Worked example: effective hole mass and effective electron mass of crystals of three elements

A table of 12 crystals of three elements is given below, with the effective hole mass and effective electron mass of each. These quantities were computed with r2SCAN, and VASP was used for the calculations.

```
crystal,structure,hole mass (mₑ),electron mass (mₑ)
SiSn3O8,C2/m,1.51,0.253
GeSiC2,P3m1,0.55,0.381
ScAlN2,C2/m,0.43,0.385
Ca3Sn2O7,Cmcm,1.84,0.426
YAl5N6,P2/m,0.54,0.451
In3BiS6,P2_1/m,3.34,0.486
SrCaO2,P-3m1,1.12,0.589
Sc3GaN4,Pm,0.42,0.631
K2MgI4,I4/mmm,1.26,0.639
Rb3SiH7,P4/mbm,1.11,0.682
BaSrSn,half-Heusler,0.60,0.961
TiSnO3,Amm2,0.49,1.110
```

The largest effective hole mass in the table is found for In3BiS6 (3.34 mₑ), and the smallest effective hole mass for Sc3GaN4 (0.42 mₑ). If the effective electron mass and the effective hole mass of the crystals are compared, no clear pattern is found.